We report calculated minimum optical phonon frequency, maximum zone-centre phonon frequency without LO shift and mean nearest-neighbour distance for 7 crystals of three elements. Calculations used PBE0 in the unnamed plane-wave code.

\begin{tabular}{lrrr}
\hline
crystal & min. optical phonon at Γ (cm⁻¹) & max. phonon at Γ, no LO shift (cm⁻¹) & mean nearest-neighbour distance (Å) \\
\hline
Ca2SiO4 (I4/mmm) & 198.5 & 741.4 & 1.9402 \\
CaPbO3 (R-3) & 104.7 & 573.7 & 2.1691 \\
CdGeP2 (I-42d) & 67.5 & 396.2 & 2.3921 \\
Bi2SeO2 (I4/mmm) & 21.3 & 439.0 & 2.5026 \\
InPF6 (R-3) & 15.3 & 821.1 & 1.8002 \\
InAsF6 (R-3) & 15.0 & 681.4 & 1.9037 \\
W2SO5 (P4mm) & -51.1 & 1088.9 & 1.8620 \\
\hline
\end{tabular}

Among the listed crystals, mean nearest-neighbour distance is largest for Bi2SeO2 (2.5026 Å) and smallest for InPF6 (1.8002 Å). The data show a general trend of maximum zone-centre phonon frequency without LO shift falling with increasing mean nearest-neighbour distance. For Ca2SiO4 and InAsF6 the trend does not hold: Ca2SiO4 has the larger mean nearest-neighbour distance (1.9402 Å, 1.9037 Å for InAsF6), and its maximum zone-centre phonon frequency without LO shift of 741.4 cm⁻¹ is higher than the 681.4 cm⁻¹ of InAsF6. Negative entries in the phonon table denote imaginary frequencies, which indicate that the structure is not stable in this form.